Calculated band gap, electron affinity and ionisation energy of single layers

The band gap, electron affinity and ionisation energy shown below were not measured but calculated, with PW91 in Quantum ESPRESSO 7.5, for 10 single layers. The geometry of each crystal was taken from a previous relaxation, which used r2SCAN as its method.

```
crystal        band gap (eV)  electron affinity (eV)  ionisation energy (eV)
ScTeCl                 2.037                    4.95                     7.0
GaTeCl                 2.356                    4.28                     6.6
ZrSeS                  0.647                    5.30                     5.9
HfSeS                  0.775                    5.10                     5.9
Zr4TeSe3S4             0.327                    5.28                     5.6
PbBi2Te4               1.002                    4.45                     5.5
Pb3Bi2Sb4Te12          0.833                    4.39                     5.2
GeS                    1.749                    3.40                     5.2
SnS                    1.582                    3.23                     4.8
PbS                    1.738                    2.78                     4.5
```

As a rule of thumb for this table, a larger electron affinity mostly comes with a higher ionisation energy, even if not every pair of crystals follows it. Not every pair follows the trend, however. Zr4TeSe3S4 has a larger electron affinity than GaTeCl, with 5.28 eV compared with 4.28 eV, but its ionisation energy of 5.6 eV is lower than the 6.6 eV of GaTeCl. Averaged over the 3 crystals that contain lead, the ionisation energy is 5.1 eV. For all the other crystals, the average is 5.9 eV.